# Calculated effective electron mass, minimum direct gap and density of crystals that contain indium

The table lists effective electron mass, minimum direct gap and density for 11 crystals that contain indium, calculated with PBE in VASP.

```
crystal      structure  electron mass (mₑ)  minimum direct gap (eV)  density (g/cm³)
In2Ag4BrCl5       P3m1                 0.4                     1.49             3.92
ScAl2InN4          I-4                 0.3                     2.67             4.38
In3B5N8             C2                 0.4                     2.16             4.72
CsInTeSe          Fmmm                 0.4                     1.52             4.87
Sc2AlIn2BN6         Cm                 0.2                     1.43             4.93
ScAlGaInSe6         Cm                 0.1                     0.64             4.98
Al2Ga5InN8          Cm                 0.2                     1.63             5.46
YAlIn2N4         I-42m                 0.2                     1.37             5.56
Y2AlGaIn2N6         Pm                 0.2                     1.37             6.61
Al2In5N7          R-3m                 0.1                     0.53             7.35
AlIn4N5           R-3m                 0.1                     0.39             7.63
```

Of all entries, AlIn4N5 shows the highest density (7.63 g/cm³) and In2Ag4BrCl5 the lowest (3.92 g/cm³). Density and effective electron mass tend to move in opposite directions here. Crystals with a higher density mostly show a smaller effective electron mass. The tendency does not hold for Y2AlGaIn2N6 compared with ScAlGaInSe6. With density values of 6.61 g/cm³ and 4.98 g/cm³, their effective electron masses are 0.2 mₑ and 0.1 mₑ, so the effective electron mass of Y2AlGaIn2N6 is larger. CsInTeSe and Sc2AlIn2BN6 have nearly the same density (4.87 g/cm³ and 4.93 g/cm³) but clearly different effective electron masses (0.4 mₑ and 0.2 mₑ). Measured densities are usually slightly higher than those from PBE, because PBE gives slightly larger volumes.